# Band gaps for a set of crystals of space group R-3c

Listed here are band gaps for 6 crystals of space group R-3c. They were obtained from calculations with GPAW at the TASK level. The input structures were relaxed with r2SCAN prior to this work. Unlike the other columns, the mean atomic mass is obtained from the formula and not computed.

| crystal | mean atomic mass (u) | band gap (eV) |
|---|---|---|
| NiCO3 | 23.7 | 2.7 |
| ZnCO3 | 25.1 | 5.3 |
| ZnSiO3 | 28.3 | 4.4 |
| ZnGeO3 | 37.2 | 2.8 |
| LiTaO3 | 47.2 | 4.3 |
| TlPbBr3 | 130.3 | 3.7 |

In this table the band gap is largest for ZnCO3 and smallest for NiCO3, with values of 5.3 eV and 2.7 eV. In these data the mean atomic mass is not a useful indicator of the band gap. Going down the group with the other elements unchanged (ZnCO3 5.3 eV, ZnSiO3 4.4 eV, ZnGeO3 2.8 eV), the band gap decreases at each step.